### Crystals that contain oxygen: Poisson's ratio and Debye temperature

The data set covers 19 crystals that contain oxygen. For each of them it gives the Poisson's ratio and Debye temperature, calculated with SevenNet-0 using SevenNet.

| crystal | structure | Poisson's ratio | elastic Debye temperature (K) |
|---|---|---|---|
| Mg5CuO6 | C2/m | 0.26 | 725 |
| SiGeSn2O8 | Cmm2 | 0.27 | 628 |
| SrGeO3 | cubic perovskite | 0.23 | 620 |
| HfTi2NbO8 | Cmm2 | 0.32 | 544 |
| YSc3ZrHfO10 | Cm | 0.34 | 469 |
| KSrHfBiO6 | P4_2/mmc | 0.23 | 457 |
| ZnCdSi2O6 | C2/c | 0.29 | 428 |
| AlInCu2O4 | C2/m | 0.35 | 419 |
| Sr2HfNbO6 | P2_1/c | 0.33 | 412 |
| YScNb2O8 | P2 | 0.36 | 412 |
| Sn4Bi3SbO14 | R-3m | 0.31 | 401 |
| Mg2Zn3CdO6 | Cm | 0.36 | 394 |
| La2YAlO6 | C2/m | 0.36 | 390 |
| LaScCu2O4 | C2/m | 0.38 | 313 |
| MgAs2H4O8 | P-1 | 0.27 | 313 |
| YTeO | Cmce | 0.36 | 250 |
| LaYTe2O2 | Aea2 | 0.35 | 247 |
| CuSn2O3 | Cmm2 | 0.33 | 181 |
| Ag6SbAsO8 | P23 | 0.43 | 170 |

For the crystals that contain strontium, 3 in number, the mean Poisson's ratio is 0.26. The rest come to 0.33. Crystals with a higher Poisson's ratio mostly have a lower Debye temperature, though not every pair follows this. One exception is YSc3ZrHfO10: its Poisson's ratio is higher than that of MgAs2H4O8 (0.34 against 0.27), yet its Debye temperature is higher, at 469 K against 313 K. In the comparison of YScNb2O8 with CuSn2O3, the tendency breaks down as well. The Poisson's ratio is higher for YScNb2O8 (0.36) than for CuSn2O3 (0.33), but the Debye temperature of YScNb2O8, 412 K, is higher than the 181 K found for CuSn2O3.